Point defects in crystals that contain cadmium: change in volume per atom and distance to the site's neighbours

Take 11 point defects in crystals that contain cadmium. Their change in volume per atom and distance to the site's neighbours, as listed below, were obtained from AM05 calculations in SIESTA.

| crystal | crystal structure | defect | change in volume (%) | mean distance to neighbours (Å) |
|---|---|---|---|---|
| MgZn2CdO4 | Pmm2 | Ga-doped, −3% biaxial strain in the (100) plane, cell of 32 atoms | −0.63 | 1.89 |
| CdO | rock salt | 12.5% Cr | −2.15 | 2.08 |
| CdS | zinc blende | N-doped, cell of 32 atoms | −2.94 | 2.17 |
| Sr3CdF8 | Pm-3m | Hg-doped, cell of 48 atoms | 0.46 | 2.45 |
| Li2ZnCdP2 | R3m | Al-doped, +2% biaxial strain in the (0001) plane, cell of 24 atoms | 0.07 | 2.49 |
| Li2CdPd | Heusler | 25% In | 0.04 | 2.70 |
| ZnCd2Te3 | P3m1 | Li-doped, cell of 24 atoms | −0.07 | 2.74 |
| ZnCd5Se6 | R3 | In-doped, cell of 24 atoms | 1.55 | 2.76 |
| CdAs2 | I4_122 | 25% Bi | 5.56 | 2.88 |
| Mg4CdAg5 | P4/mmm | 25% In | 2.17 | 2.96 |
| CsCdF3 | R-3m | Ba-doped, +3% biaxial strain in the (111) plane, cell of 40 atoms | 0.32 | 3.00 |

Ba-doped CsCdF3 has the largest distance to the site's neighbours here, 3.00 Å. Ga-doped MgZn2CdO4 has the smallest, 1.89 Å. The distance to the site's neighbours and the change in volume per atom tend to move together. A larger distance to the site's neighbours usually comes with a larger change in volume per atom. There can be exceptions. Compare Li-doped ZnCd2Te3 with Hg-doped Sr3CdF8. The distance to the site's neighbours is 2.74 Å for Li-doped ZnCd2Te3 and 2.45 Å for Hg-doped Sr3CdF8. The change in volume per atom is −0.07 % for Li-doped ZnCd2Te3 and 0.46 % for Hg-doped Sr3CdF8. So here the trend breaks, since the change in volume per atom of Li-doped ZnCd2Te3 is smaller.